Calculated values of work function and density of states near the Fermi level for films that contain oxygen

Here I collect 11 films that contain oxygen and give their work function and density of states near the Fermi level, each calculated with LDA using SIESTA. Before these calculations, I relaxed the crystal structures with r2SCAN.

```
crystal        crystal structure    film  work function (eV)  DOS within 0.2 eV of the Fermi level (states/eV per atom)
Ti4CO(110)                I4_1md   9.9 Å               2.711                                                      1.108
Ba2IrO4(100)              I4/mmm   6.0 Å               3.049                                                      0.815
CoPtO2(11-20)               R-3m   8.4 Å               4.728                                                      0.708
IrO2(110)               I4_1/amd   8.2 Å               6.443                                                      0.641
NbWO4(100)                  Cmmm   3.5 Å               6.083                                                      0.588
IrRuO4(010)                 Cmmm  12.6 Å               6.076                                                      0.555
Ti2AlO5(001)                Cmcm  19.3 Å               3.265                                                      0.530
HfWO4(010)                  Cmmm   3.5 Å               4.808                                                      0.521
HfNbO4(100)              P-42_1m   7.2 Å               4.230                                                      0.442
AlWO4(010)                P2_1/c   9.0 Å               4.856                                                      0.423
Ba2Cu3O5(100)               Cmmm   5.9 Å               3.683                                                      0.368
```

As far as this table goes, the work function does not follow the density of states near the Fermi level in any recognisable way. In density of states near the Fermi level, Ti2AlO5(001) and HfWO4(010) are nearly twins (0.530 states/eV per atom and 0.521 states/eV per atom). In work function they are not, with 3.265 eV for Ti2AlO5(001) and 4.808 eV for HfWO4(010). The density of states near the Fermi level ranges from 0.368 states/eV per atom for Ba2Cu3O5(100) to 1.108 states/eV per atom for Ti4CO(110).